The density of states near the Fermi level, distance to the site's neighbours and change in volume per atom of point defects in crystals that contain tantalum

The table below lists the calculated density of states near the Fermi level, distance to the site's neighbours and change in volume per atom of 9 point defects in crystals that contain tantalum, obtained with HSE06 in the unnamed code.

```
crystal   crystal structure                      defect  DOS within 0.4 eV of the Fermi level (states/eV per atom)  mean distance to neighbours (Å)  change in volume (%)
Ta2Si                I4/mcm  Pb-doped, cell of 24 atoms                                                       0.42                           3.0695                   1.5
Ta3Au                 Pm-3n   V-doped, cell of 32 atoms                                                       0.80                           3.0107                  -0.7
TaMoN                P4/nmm                    6.25% As                                                       0.23                           2.4137                   2.7
Mg2TaPt3             P4/mmm  Zn-doped, cell of 24 atoms                                                       0.33                           2.7831                  -0.8
TaV2            cubic Laves                    12.5% Sc                                                       1.03                           3.0708                   2.2
Ta                      bcc                     3.12% Y                                                       1.07                           2.9708                   1.3
Ta4AlC3            P6_3/mmc                    4.17% Ti                                                       0.25                           2.1936                  -0.5
Ta2GaC             P6_3/mmc   P-doped, cell of 32 atoms                                                       0.33                           2.3185                   2.7
TiTa2Si2             P4/mbm  Ge-doped, cell of 30 atoms                                                       0.23                           2.6242                   0.5
```

Knowing the density of states near the Fermi level of a crystal here tells us little about its change in volume per atom.